This table lists 10 crystals of space group Pmm2 that contain molybdenum with their density, Debye temperature, volume per atom and shear modulus. All values were calculated with PET-OMat-S in UPET.

\begin{tabular}{lrrrr}
\hline
crystal & density (g/cm³) & elastic Debye temperature (K) & volume per atom (Å³) & shear modulus (GPa) \\
\hline
TaAgIrMo & 14.84 & 255.8 & 16.136 & 55 \\
NbPtIrMo5 & 12.55 & 326.3 & 15.881 & 75 \\
WMoN2 & 12.45 & 503.2 & 10.264 & 133 \\
TaMoN2 & 11.98 & 598.2 & 10.565 & 188 \\
TaMoCN & 11.73 & 655.9 & 10.722 & 226 \\
W3Mo5N8 & 11.69 & 638.5 & 10.147 & 204 \\
NbMoN2 & 8.48 & 698.9 & 10.612 & 182 \\
TaNbMo2P4 & 8.01 & 517.7 & 15.277 & 121 \\
VMoN2 & 7.71 & 792.4 & 9.417 & 197 \\
TiMoSi2 & 5.68 & 509.6 & 14.615 & 80 \\
\hline
\end{tabular}

At the top end of the shear modulus range stands TaMoCN with 226 GPa. The bottom end is TaAgIrMo with 55 GPa. Across the table, a higher shear modulus is mostly found in crystals whose Debye temperature is higher. For NbMoN2 and W3Mo5N8 the tendency is reversed: Debye temperature 698.9 K against 638.5 K, shear modulus 182 GPa against 204 GPa, so NbMoN2 has the higher Debye temperature but the lower shear modulus. For the crystals that contain nitrogen, 6 in number, the mean shear modulus is 188 GPa. The rest come to 83 GPa. A single element is replaced by the next heavier one from the same group in this series, but the shear modulus neither rises nor falls throughout: VMoN2 197 GPa, NbMoN2 182 GPa, TaMoN2 188 GPa.